Calculated Poisson's ratio, mean nearest-neighbour distance and shear modulus for crystals of space group P4/mmm

I calculated the Poisson's ratio, mean nearest-neighbour distance and shear modulus of 11 crystals of space group P4/mmm with SevenNet-0, using SevenNet 0.13.0, and the values are collected in the table below.

| crystal | Poisson's ratio | mean nearest-neighbour distance (Å) | shear modulus (GPa) |
|---|---|---|---|
| KSrNb2O6 | 0.2884 | 2.20 | 83.5 |
| ZrTaC2 | 0.2884 | 2.29 | 147.8 |
| InAg2Ge | 0.4834 | 3.04 | 2.4 |
| Zr2SN | 0.3765 | 2.45 | 51.4 |
| In2SbP | 0.3134 | 2.92 | 26.2 |
| Ba2ZrRuO6 | 0.2897 | 2.22 | 73.0 |
| NaLaZr2O6 | 0.3120 | 2.24 | 69.6 |
| NaBi | 0.3470 | 3.42 | 7.7 |
| LaAl2BiO6 | 0.2686 | 2.05 | 108.1 |
| HfTiAsC | 0.3090 | 2.44 | 83.9 |
| MnCo6Pt | 0.3535 | 2.51 | 53.9 |

There is a loose tendency for crystals with a higher Poisson's ratio to have a larger mean nearest-neighbour distance too. Compare Zr2SN with In2SbP. The Poisson's ratio of Zr2SN is 0.3765, that of In2SbP 0.3134, but the mean nearest-neighbour distance of Zr2SN, 2.45 Å, is smaller than that of In2SbP, 2.92 Å. The mean nearest-neighbour distance ranges from 2.05 Å for LaAl2BiO6 up to 3.42 Å for NaBi. With a Poisson's ratio of 0.3134, In2SbP is close to NaLaZr2O6 at 0.3120. Their mean nearest-neighbour distances, though, are 2.92 Å and 2.24 Å.